The table lists the distance to the site's neighbours and maximum gap near the Fermi level of 11 point defects in crystals that contain tellurium, calculated with PBEsol in the unnamed plane-wave code.

```
crystal       crystal structure                                            defect  mean distance to neighbours (Å)  max. gap near the Fermi level (eV)
PbTe                  rock salt                        Bi-doped, cell of 32 atoms                           3.1978                               0.404
SiBiTe3                       –                                   16.7% Sn, sheet                           3.0807                               0.820
Sb4Te2SeS3                    –                 Pb-doped, sheet, cell of 40 atoms                           3.0725                               0.624
BaYAgTe3                   Cmcm                        Sb-doped, cell of 36 atoms                           2.9526                               0.431
Cd2TeS                     P3m1  11.1% Sb, +3% biaxial strain in the (0001) plane                           2.7707                               0.211
Sb6Te4Se4S                    –                                   16.7% Si, sheet                           2.6823                               0.262
Mg2Zn2Hg3Te7                 Cm                        Al-doped, cell of 28 atoms                           2.6746                               0.429
AlAgSnTe4                   I-4                        Zn-doped, cell of 35 atoms                           2.6471                               0.257
CdTe                   wurtzite                        Ge-doped, cell of 36 atoms                           2.6128                               0.436
Sn3TeSe8                      –                  P-doped, sheet, cell of 36 atoms                           2.5730                               0.422
Zn2TeSe                    P3m1                         P-doped, cell of 36 atoms                           2.2968                               0.564
```

SiBiTe3 with 16.7% Sn has the largest maximum gap near the Fermi level in the table, 0.820 eV, and Cd2TeS with 11.1% Sb has the smallest, 0.211 eV. In this table, the maximum gap near the Fermi level and the distance to the site's neighbours show no clear relation.